# Calculated maximum atomic spin moment and band gap on the k-point mesh for crystals of space group Aea2 that contain oxygen

This file holds maximum atomic spin moment and band gap on the k-point mesh for 8 crystals of space group Aea2 that contain oxygen. The values come from r2SCAN calculations run in VASP. Before these calculations, all structures had been relaxed with PBE+U. A gap below 0.1 eV counts as zero.

| crystal | max. spin moment of an atom (μB) | gap on the k-point mesh (eV) |
|---|---|---|
| Ba3NbMnO7 | 3.8 | 0.00 |
| Cr2MoO6 | 2.9 | 0.87 |
| Ba3NbCoO7 | 2.9 | 0.46 |
| Ba3VCoO7 | 2.8 | 0.00 |
| Sr3VCoO7 | 2.8 | 0.00 |
| SrNb2Ni2O9 | 1.9 | 0.00 |
| Ba2Tl2NiO6 | 1.5 | 0.00 |
| SrV2Sb2O9 | 0.0 | 2.11 |

In this table, the maximum atomic spin moment says little about the band gap on the k-point mesh. 3 crystals in the table contain strontium. Their mean maximum atomic spin moment is 1.6 μB, against 2.8 μB for the rest. The maximum atomic spin moment is largest for Ba3NbMnO7 and smallest for SrV2Sb2O9. The values are 3.8 μB and 0.0 μB.